**Calculated effective electron mass and band gap for crystals of space group R3**

Each row gives effective electron mass and band gap for one of 9 crystals of space group R3. The numbers were calculated with mBJ, using VASP 6.6.1. The crystal structures were relaxed beforehand with r2SCAN.

```
crystal     electron mass (mₑ)  band gap (eV)
LiTa2AgSe6                 0.6            0.9
CsHgAs3O6                  1.3            2.7
Na2BiSbO6                  0.8            3.1
Zr3Si3N8                   1.1            3.2
NaTi2BiO6                  1.7            3.3
Hf3Si3N8                   1.0            3.9
CsCdAs3O6                  1.0            4.1
CsZnAs3O6                  1.0            4.4
LuAl2InO6                  0.4            4.8
```

In these crystals, effective electron mass and band gap do not appear to be related in any clear way. The largest effective electron mass in the table belongs to NaTi2BiO6, at 1.7 mₑ. The smallest belongs to LuAl2InO6, at 0.4 mₑ.